The 10 crystals that contain platinum in the table were treated with PET-OMat-S in UPET 0.3.1, and their minimum optical phonon frequency, elastic constant C33 and Young's modulus are given as calculated.

```
crystal,min. optical phonon at Γ (cm⁻¹),C33 (GPa),Young's modulus (GPa)
CuPtIrRu (P4mm),91.9,296.08,300.5
MnFe2Co5Pt2 (P4mm),60.2,218.83,204.4
Ti4NiPt3Ge4 (R3m),53.2,254.91,159.3
Ta8Pt (I4/mmm),87.0,255.85,157.4
NiCu6Pt (P4/mmm),101.5,197.55,154.2
Zn3Ni3AuPt (P-4m2),77.9,190.41,130.9
InPt5Pb (P4/mmm),60.3,204.04,127.8
CoNiPtSi6 (I4mm),89.2,201.33,114.7
LaPt2Si (R-3m),79.7,152.92,86.8
Zr2AgPt (P4/mmm),67.6,141.48,46.1
```

Ordered by elastic constant C33, the crystals fall roughly into the same order of Young's modulus. Compared with MnFe2Co5Pt2, Ta8Pt has a higher elastic constant C33 (255.85 GPa against 218.83 GPa) but a lower Young's modulus (157.4 GPa against 204.4 GPa), contrary to the trend. The lowest elastic constant C33, 141.48 GPa, belongs to Zr2AgPt, and the highest, 296.08 GPa, to CuPtIrRu.